### Volume per atom, density and band gap computed for crystals of space group I-4

For 17 crystals of space group I-4 we compute the volume per atom, density and band gap with PBE, using VASP, and collect the results in the table below. Unlike the other columns, the mean atomic mass requires no calculation, since the formula determines it.

```
crystal     volume per atom (Å³)  density (g/cm³)  band gap (eV)  mean atomic mass (u)
ZrHfGeSnO8                  11.2             7.28          3.281                    49
MgHg4Te4Se                  35.1             6.70          0.000                   142
InAgMo2O8                   12.7             5.89          0.858                    45
Ag2GePbSe4                  29.7             5.67          0.518                   101
Ag2SnPbSe4                  31.4             5.67          0.499                   107
LaYNb2O8                    13.5             5.55          3.958                    45
Ga2CdTe4                    33.7             5.37          1.031                   109
AlGaCu2Se4                  22.5             4.98          0.400                    67
BeCdSn2P4                   23.0             4.36          0.730                    60
Al4GaSb5                    30.2             4.32          0.936                    79
Al4GaAs5                    23.6             3.89          1.442                    55
Al2CuAgS4                   20.1             3.64          1.594                    44
GeSnO4                      19.6             3.61          2.696                    43
LiAlSn2P4                   23.4             3.50          1.132                    49
YMg4NbO8                    14.5             3.33          3.135                    29
ZnSO4                       15.9             2.80          4.498                    27
ScAsO4                      23.1             2.20          4.518                    31
```

The volume per atom and the mean atomic mass largely move together: where the volume per atom is larger, the mean atomic mass is usually higher too. ScAsO4 and ZrHfGeSnO8 depart from the trend. With a volume per atom of 23.1 Å³, ScAsO4 exceeds ZrHfGeSnO8 (11.2 Å³), yet the mean atomic mass of ScAsO4, 31 u, is lower than that of ZrHfGeSnO8, 49 u. The 7 crystals that contain oxygen have a mean volume per atom of 15.8 Å³, the others one of 27.3 Å³.